# Computed elastic constant C13, elastic constant C11 and Young's modulus of crystals that contain ruthenium

For 11 crystals that contain ruthenium we computed the elastic constant C13, elastic constant C11 and Young's modulus at the MACE-MPA-0 level in MACE. The results are given in the following table.

| crystal | structure | C13 (GPa) | C11 (GPa) | Young's modulus (GPa) |
|---|---|---|---|---|
| Sr2RuPbO6 | P4/mmm | 69.7 | 228 | 154 |
| CoRuSn2 | P6/mmm | 76.0 | 214 | 150 |
| Ba2HfRuO6 | P4/mmm | 109.4 | 273 | 212 |
| Ti5Ru3 | P4/mmm | 112.3 | 358 | 218 |
| TiTa2RuPb4O12 | I4/mmm | 117.8 | 258 | 163 |
| Al2NiCuRu | I4mm | 121.3 | 175 | 153 |
| Co5Ru2Si2Ge2 | P3m1 | 126.8 | 298 | 142 |
| Ni3RuSi3Ge | R3 | 143.7 | 266 | 178 |
| RhRu3 | P-6m2 | 187.9 | 642 | 484 |
| RuO2 | rutile | 203.8 | 261 | 193 |
| Co2Ir2Ru | I4/mmm | 225.8 | 564 | 415 |

The Young's modulus is highest for RhRu3 (484 GPa) and lowest for Co5Ru2Si2Ge2 (142 GPa). The elastic constant C11 and the Young's modulus mostly move together here. A crystal with a higher elastic constant C11 usually also has a higher Young's modulus. The trend does not hold for Co5Ru2Si2Ge2 and TiTa2RuPb4O12. The elastic constant C11 is 298 GPa for Co5Ru2Si2Ge2 and 258 GPa for TiTa2RuPb4O12, while the Young's modulus is 142 GPa for Co5Ru2Si2Ge2, which is lower than the 163 GPa of TiTa2RuPb4O12.